We calculated the densities of states near the Fermi level of 11 crystals of two elements with LDA+SOC, using VASP, and collect the results in the table below. Structural relaxation had been carried out separately with r2SCAN before the properties were computed. The mean atomic mass is determined by the composition and is therefore not an outcome of the calculations.

| crystal | structure | DOS within 0.2 eV of the Fermi level (states/eV per atom) | mean atomic mass (u) |
|---|---|---|---|
| VO2 | P4_2/mnm | 0.67 | 27.65 |
| Mn2N | P-31m | 0.99 | 41.29 |
| NiRh2 | Immm | 1.72 | 88.17 |
| Cr2N | P-31m | 1.05 | 39.33 |
| InHg | R-3m | 0.43 | 157.70 |
| VPt | CsCl type | 1.87 | 123.01 |
| Ca7La | P-6m2 | 1.61 | 52.43 |
| Rh2Ru | Immm | 0.96 | 102.30 |
| HfTe | NiAs type | 0.30 | 153.05 |
| VRh | CsCl type | 1.78 | 76.93 |
| FeNi | P4/mmm | 0.73 | 57.27 |

With a density of states near the Fermi level of 1.87 states/eV per atom, VPt stands at the upper end of the range, while HfTe, at 0.30 states/eV per atom, marks the lower end. Across the crystals listed, the mean atomic mass gives no reliable indication of the density of states near the Fermi level. Averaged over the 3 crystals that contain rhodium, the density of states near the Fermi level is 1.49 states/eV per atom, against 0.96 states/eV per atom for the others.